Birefringence and band gap in a set of crystals that contain hydrogen

This table reports calculated birefringence and band gap for 6 crystals that contain hydrogen. The calculations were made with PBEsol in Quantum ESPRESSO 7.5.

\begin{tabular}{lrrr}
\hline
crystal & structure & birefringence, extraordinary less ordinary index & band gap (eV) \\
\hline
LiHF2 & R-3m & 0.10 & 8.09 \\
K6ZnCdH10 & I-42m & 0.02 & 3.44 \\
Na2LiAlH6 & Fm-3m & 0.00 & 2.48 \\
Na4H3Cl & Pm-3m & 0.00 & 3.23 \\
K2HBr & P4/mmm & 0.00 & 3.15 \\
K2PdH4 & I4/mmm & -0.06 & 2.63 \\
\hline
\end{tabular}

A larger band gap usually goes together with a higher birefringence in this table. Compared with Na2LiAlH6, K2PdH4 has a larger band gap, 2.63 eV against 2.48 eV. Its birefringence, however, is lower: -0.06 for K2PdH4 and 0.00 for Na2LiAlH6. LiHF2 has the largest band gap in the table, at 8.09 eV, while Na2LiAlH6 has the smallest, at 2.48 eV.